We calculated the formation energy, mean nearest-neighbour distance and density of 9 crystals that contain titanium with PBEsol. The runs were done in GPAW 26.7.0. The table below collects the results.

| crystal | structure | formation energy (eV/atom) | mean nearest-neighbour distance (Å) | density (g/cm³) |
|---|---|---|---|---|
| Li2TiTa | Pmm2 | 0.35 | 2.6996 | 6.0 |
| TiNb2CoCu6 | P4mm | 0.02 | 2.4857 | 8.6 |
| Ti4SiGe3 | Pmm2 | −0.45 | 2.5766 | 5.3 |
| TiAlCoNi | Pmmm | −0.54 | 2.4862 | 6.5 |
| Ti2Si3Ge | C2 | −0.61 | 2.5490 | 4.9 |
| Sc2TiB6 | R-3m | −0.96 | 1.9928 | 4.0 |
| TiSn2O6 | C222 | −1.86 | 1.8596 | 3.2 |
| SrCaTi2O6 | P4/mmm | −3.20 | 2.0898 | 4.6 |
| Lu2Ti2O7 | Fd-3m | −3.35 | 2.0062 | 7.5 |

The formation energy spans from −3.35 eV/atom for Lu2Ti2O7 to 0.35 eV/atom for Li2TiTa. In most cases, the crystals with a larger mean nearest-neighbour distance also have a higher formation energy.

Ti2Si3Ge and TiNb2CoCu6 run against this trend. Ti2Si3Ge has the larger mean nearest-neighbour distance (2.5490 Å against 2.4857 Å). Yet its formation energy is lower (−0.61 eV/atom against 0.02 eV/atom). SrCaTi2O6 and Sc2TiB6 form one more exception. The larger mean nearest-neighbour distance belongs to SrCaTi2O6 (2.0898 Å, compared with 1.9928 Å for Sc2TiB6). The formation energy of SrCaTi2O6, at −3.20 eV/atom, is lower than the −0.96 eV/atom found for Sc2TiB6. Averaged over the 3 crystals that contain oxygen, the formation energy is −2.80 eV/atom. The other crystals give a mean of −0.36 eV/atom.